The following table brings together 12 crystals that contain bismuth, with elastic constant C12 and mean nearest-neighbour distance for each, as calculated with MACE-MPA-0 in the program MACE. The calculations leave aside whether these crystals can all be synthesised, and indeed some of them are known only on paper.

| crystal | structure | C12 (GPa) | mean nearest-neighbour distance (Å) |
|---|---|---|---|
| Ba2NbBiO6 | P4/mmm | 53.24 | 2.28 |
| ZrZn4Bi2P2 | P4/mmm | 51.71 | 2.57 |
| AlBiSbAs | R3m | 42.47 | 2.87 |
| Ca6SiBiN2 | Fm-3m | 28.20 | 2.66 |
| AlCoBi2O6 | P4/mmm | 65.57 | 2.06 |
| GaInBi2O6 | P-3m1 | 202.80 | 2.24 |
| LiPd4Bi2P | P4/mmm | 33.83 | 2.59 |
| La2AlBiO6 | R-3 | 116.63 | 2.08 |
| AlBiAsP | P3m1 | 43.15 | 2.54 |
| ScAu2BiO4 | P-3m1 | 65.08 | 2.11 |
| Sr2MgBiO6 | Fm-3m | 60.03 | 2.23 |
| BaAgBi | P6_3/mmc | 23.88 | 3.17 |

The mean nearest-neighbour distance spans a range from 2.06 Å for AlCoBi2O6 up to 3.17 Å for BaAgBi. In most cases, the crystals with the higher elastic constant C12 turn out to be the ones with the smaller mean nearest-neighbour distance. The trend does not always hold. GaInBi2O6 has a higher elastic constant C12 than AlCoBi2O6 (202.80 GPa against 65.57 GPa), yet its mean nearest-neighbour distance is larger: 2.24 Å compared with 2.06 Å.